Films with (100) faces, surface energy and mean nearest-neighbour distance

For each of 14 films with (100) faces, the surface energy and mean nearest-neighbour distance were calculated with MACE-MPA-0, using MACE 0.3.16, and are entered in the table.

```json
[
  {"crystal": "PtRu3(100)", "crystal structure": "Imm2", "film": "8.1 Å", "surface energy (J/m²)": 2.778, "mean nearest-neighbour distance (Å)": 2.63},
  {"crystal": "TaNbP2(100)", "crystal structure": "Imm2", "film": "5.0 Å", "surface energy (J/m²)": 1.992, "mean nearest-neighbour distance (Å)": 2.51},
  {"crystal": "ZrCuSiP(100)", "crystal structure": "P4/nmm", "film": "5.3 Å", "surface energy (J/m²)": 1.685, "mean nearest-neighbour distance (Å)": 2.44},
  {"crystal": "Ni3Sn(100)", "crystal structure": "Pmmn", "film": "6.4 Å", "surface energy (J/m²)": 1.488, "mean nearest-neighbour distance (Å)": 2.55},
  {"crystal": "PdIrGe(100)", "crystal structure": "P4/nmm", "film": "3.8 Å", "surface energy (J/m²)": 1.386, "mean nearest-neighbour distance (Å)": 2.49},
  {"crystal": "CoNi2Si6(100)", "crystal structure": "I4/mmm", "film": "5.7 Å", "surface energy (J/m²)": 1.366, "mean nearest-neighbour distance (Å)": 2.31},
  {"crystal": "LaFeSi(100)", "crystal structure": "P4/nmm", "film": "10.1 Å", "surface energy (J/m²)": 1.162, "mean nearest-neighbour distance (Å)": 2.47},
  {"crystal": "TaCrO4(100)", "crystal structure": "Pmn2_1", "film": "6.1 Å", "surface energy (J/m²)": 1.159, "mean nearest-neighbour distance (Å)": 1.85},
  {"crystal": "HfSnO4(100)", "crystal structure": "P-42_1m", "film": "4.8 Å", "surface energy (J/m²)": 1.070, "mean nearest-neighbour distance (Å)": 2.00},
  {"crystal": "SrLaGaO4(100)", "crystal structure": "I4mm", "film": "3.8 Å", "surface energy (J/m²)": 0.861, "mean nearest-neighbour distance (Å)": 2.13},
  {"crystal": "SrAl4(100)", "crystal structure": "I4/mmm", "film": "8.8 Å", "surface energy (J/m²)": 0.848, "mean nearest-neighbour distance (Å)": 2.80},
  {"crystal": "BaMgGe(100)", "crystal structure": "P4/nmm", "film": "9.3 Å", "surface energy (J/m²)": 0.659, "mean nearest-neighbour distance (Å)": 2.97},
  {"crystal": "Ga3In2As3N2(100)", "crystal structure": "Imm2", "film": "7.8 Å", "surface energy (J/m²)": 0.441, "mean nearest-neighbour distance (Å)": 2.25},
  {"crystal": "FeCl2(100)", "crystal structure": "rutile", "film": "5.9 Å", "surface energy (J/m²)": -0.015, "mean nearest-neighbour distance (Å)": 2.38}
]
```

Range of surface energy: from -0.015 J/m² for FeCl2(100) up to 2.778 J/m² for PtRu3(100). Between the surface energy and the mean nearest-neighbour distance there is no clear connection in this set.